# Films that contain palladium: calculated density of states near the Fermi level and surface energy

The table below lists the density of states near the Fermi level and surface energy of 12 films that contain palladium. All values were calculated with LDA in SIESTA 5.4.2.

```
crystal	crystal structure	film	DOS within 0.2 eV of the Fermi level (states/eV per atom)	surface energy (J/m²)
PdPb2(101)	I4/mcm	11.1 Å	0.465	0.781
CoNi2Pd3(100)	C2/m	19.2 Å	1.317	2.037
FeNiPd(010)	Imm2	5.3 Å	1.205	2.940
NiPd(10-10)	R-3m	5.3 Å	1.720	2.453
Fe2PdPt(110)	Pmmm	4.3 Å	0.944	2.364
MnPdGe(10-10)	P-62m	16.0 Å	0.426	1.863
Pd3Ir(010)	P2_1/m	5.8 Å	1.832	2.666
PdSi(001)	Pnma	12.2 Å	0.400	2.054
NiPdSi2(100)	P2_1	9.0 Å	0.383	1.384
PdBiSb(010)	P-1	10.9 Å	0.456	0.646
CoNiPd2(110)	Pmmm	8.5 Å	1.390	2.244
Li2InPd(110)	F-43m	6.7 Å	0.489	1.160
```

There is a general tendency for the surface energy to be higher where the density of states near the Fermi level is higher. Not every crystal fits this picture. For Li2InPd(110) the density of states near the Fermi level is 0.489 states/eV per atom, which is higher than the 0.400 states/eV per atom of PdSi(001), but for PdSi(001) the surface energy is 2.054 J/m², and that of Li2InPd(110), 1.160 J/m², is lower.